Listed below are the effective electron mass and density of 11 crystals of space group Pmn2_1. All values were calculated with r2SCAN using the unnamed code.

| crystal | electron mass (mₑ) | density (g/cm³) |
|---|---|---|
| GaAlSb2 | 0.157 | 4.845 |
| HfWO5 | 0.830 | 7.369 |
| Ag3PS4 | 0.239 | 4.662 |
| CaBi2O6 | 0.851 | 7.111 |
| Li3TaO4 | 0.693 | 4.941 |
| ScInO3 | 0.374 | 6.218 |
| LaTaO4 | 0.757 | 4.368 |
| Si2SnC | 0.308 | 4.346 |
| ZnPbSe2 | 0.474 | 6.280 |
| Zr2SO3 | 0.519 | 6.017 |
| FeTeSe | 1.424 | 7.717 |

Among the crystals listed, the density is highest for FeTeSe at 7.717 g/cm³ and lowest for Si2SnC at 4.346 g/cm³. Crystals with a higher density tend to have a larger effective electron mass as well. This does not hold for ScInO3 and LaTaO4. The density of ScInO3 is higher, 6.218 g/cm³ against 4.368 g/cm³, while its effective electron mass is smaller, 0.374 mₑ against 0.757 mₑ. In addition, GaAlSb2 deviates from the tendency when compared with Si2SnC. Its density is higher (4.845 g/cm³ compared with 4.346 g/cm³), whereas its effective electron mass is smaller than that of Si2SnC (0.157 mₑ compared with 0.308 mₑ).